# Calculated formation energy, Young's modulus and maximum zone-centre phonon frequency without LO shift for crystals that contain indium

The following 11 crystals that contain indium were calculated with PBE+D3(BJ) in CP2K 2026.2. The table gives their formation energy, Young's modulus and maximum zone-centre phonon frequency without LO shift.

```json
[
  {"crystal": "LaInTe3 (P3m1)", "formation energy (eV/atom)": -0.85, "Young's modulus (GPa)": 29.6, "max. phonon at Γ, no LO shift (cm⁻¹)": 186.5},
  {"crystal": "GaInSb2 (R3m)", "formation energy (eV/atom)": -0.07, "Young's modulus (GPa)": 59.5, "max. phonon at Γ, no LO shift (cm⁻¹)": 202.6},
  {"crystal": "GaIn2Sb3 (P3m1)", "formation energy (eV/atom)": -0.07, "Young's modulus (GPa)": 56.7, "max. phonon at Γ, no LO shift (cm⁻¹)": 221.4},
  {"crystal": "GaInTe2 (R3m)", "formation energy (eV/atom)": -0.30, "Young's modulus (GPa)": 39.4, "max. phonon at Γ, no LO shift (cm⁻¹)": 242.6},
  {"crystal": "In2SeS (P-6m2)", "formation energy (eV/atom)": -0.55, "Young's modulus (GPa)": 39.3, "max. phonon at Γ, no LO shift (cm⁻¹)": 274.1},
  {"crystal": "AlInBi2 (P3m1)", "formation energy (eV/atom)": 0.13, "Young's modulus (GPa)": 45.6, "max. phonon at Γ, no LO shift (cm⁻¹)": 278.0},
  {"crystal": "In4SbP3 (P-43m)", "formation energy (eV/atom)": -0.10, "Young's modulus (GPa)": 68.8, "max. phonon at Γ, no LO shift (cm⁻¹)": 297.3},
  {"crystal": "InP (zinc blende)", "formation energy (eV/atom)": -0.23, "Young's modulus (GPa)": 80.2, "max. phonon at Γ, no LO shift (cm⁻¹)": 299.1},
  {"crystal": "AlGaIn2Sb4 (R3m)", "formation energy (eV/atom)": -0.07, "Young's modulus (GPa)": 60.2, "max. phonon at Γ, no LO shift (cm⁻¹)": 313.2},
  {"crystal": "AlIn2As3 (P3m1)", "formation energy (eV/atom)": -0.24, "Young's modulus (GPa)": 76.0, "max. phonon at Γ, no LO shift (cm⁻¹)": 353.5},
  {"crystal": "InBSbN (P3m1)", "formation energy (eV/atom)": 0.14, "Young's modulus (GPa)": 116.6, "max. phonon at Γ, no LO shift (cm⁻¹)": 842.9}
]
```

As a rule, the maximum zone-centre phonon frequency without LO shift rises as the Young's modulus rises, although individual crystals deviate. The tendency does not hold for GaInSb2 and In2SeS. Although GaInSb2 has a higher Young's modulus (59.5 GPa against 39.3 GPa), its maximum zone-centre phonon frequency without LO shift is lower (202.6 cm⁻¹ against 274.1 cm⁻¹). Across the table, InBSbN is at the top end of the maximum zone-centre phonon frequency without LO shift range with 842.9 cm⁻¹, and LaInTe3 is at the bottom end with 186.5 cm⁻¹.